**Band gaps of crystals of three elements**

The following table holds calculated values. It gives the band gaps for 14 crystals of three elements. The calculations used revPBE in PySCF. The structures used here were not relaxed with the same method. Their relaxation had been done with PBE+D3(BJ). The mean atomic mass is fixed by the composition. It was not calculated.

\begin{tabular}{lrr}
\hline
crystal & mean atomic mass (u) & band gap (eV) \\
\hline
TiSnS4 (P-3m1) & 49 & 0.279 \\
TaInCl8 (P2) & 58 & 2.551 \\
Ta4RuS8 (P-3m1) & 83 & 0.000 \\
W2TeS3 (P3m1) & 99 & 0.489 \\
ReSeS (P-6m2) & 99 & 0.000 \\
TaMoSe4 (P-6m2) & 99 & 0.000 \\
WSeS (R3m) & 98 & 0.867 \\
MoSeS (P-3m1) & 69 & 0.598 \\
TaSbCl8 (P2) & 59 & 2.034 \\
NbSeS (P-6m2) & 68 & 0.000 \\
In2BiSb (P4mm) & 140 & 0.000 \\
WMoTe4 (Cm) & 132 & 0.694 \\
NbFeS4 (P-6m2) & 46 & 0.000 \\
HfSeS (P3m1) & 97 & 0.724 \\
\hline
\end{tabular}

Knowing the mean atomic mass of a crystal here says little about its band gap. 4 crystals in the table contain tantalum. Their mean band gap is 1.146 eV. The mean for the other crystals is 0.365 eV.

One should expect revPBE to give band gaps somewhat below the measured values.